# Table of volume per atom and density for crystals with the rock-salt structure

The table lists the volume per atom and density of 7 crystals with the rock-salt structure, calculated with rMS-RPBEl in VASP 6.6.1. Unlike the other columns, the mean atomic mass is not calculated but taken from the formula.

| crystal | volume per atom (Å³) | density (g/cm³) | mean atomic mass (u) |
|---|---|---|---|
| PbSe | 29.76 | 8.0 | 143 |
| CdTe | 28.14 | 7.1 | 120 |
| CdSe | 23.43 | 6.8 | 96 |
| HgO | 14.85 | 12.1 | 108 |
| CdO | 13.61 | 7.8 | 64 |
| ZrC | 13.09 | 6.5 | 52 |
| TaC | 11.10 | 14.4 | 96 |

- Most crystals with a higher mean atomic mass also show a larger volume per atom.
- Compared with CdO, TaC goes against the tendency. Its mean atomic mass is higher (96 u against 64 u), but its volume per atom is smaller (11.10 Å³ against 13.61 Å³).
- PbSe has the largest volume per atom in the set, 29.76 Å³, while TaC has the smallest volume per atom, 11.10 Å³.